## Computed mean nearest-neighbour distance and density for crystals that contain lithium

Calculations with CHGNet 0.3.0 in the chgnet package supply the mean nearest-neighbour distance and density of 10 crystals that contain lithium, which the following table sets side by side. Unlike the other columns, the mean atomic mass needs no calculation beyond the formula itself.

```
crystal,structure,mean nearest-neighbour distance (Å),mean atomic mass (u),density (g/cm³)
LiAsF6,R-3,1.81,24.48,3.19
LiScS2,P-6m2,2.54,29.00,2.27
LiCrS2,P-3m1,2.47,30.76,3.18
NaLiNb2O6,R3,1.98,31.17,4.31
Li2Ni3SbO8,R-3m,1.95,31.41,4.94
KLiI2O8,R-3m,1.91,35.65,3.50
LiScNbBiO6,Pm,2.00,44.98,5.32
NaLi2TiCuSe4,P-42m,2.52,51.57,3.37
LiIn,CsCl type,2.94,60.88,5.15
LiIr,WC type,2.67,99.58,12.14
```

- The density ranges from 2.27 g/cm³ for LiScS2 up to 12.14 g/cm³ for LiIr.
- Crystals with a higher mean atomic mass mostly have a higher density as well.
- The trend does not hold for NaLi2TiCuSe4 and Li2Ni3SbO8. The mean atomic mass of NaLi2TiCuSe4 (51.57 u) exceeds that of Li2Ni3SbO8 (31.41 u), while the density of NaLi2TiCuSe4 (3.37 g/cm³) is lower than the 4.94 g/cm³ of Li2Ni3SbO8.
- The heavier atoms of NaLi2TiCuSe4 would by themselves raise its density, but they take up more room: 25.4 Å³ per atom against 10.6 Å³ in Li2Ni3SbO8. Since density is mean atomic mass over volume per atom, the larger volume makes NaLi2TiCuSe4 the less dense of the two.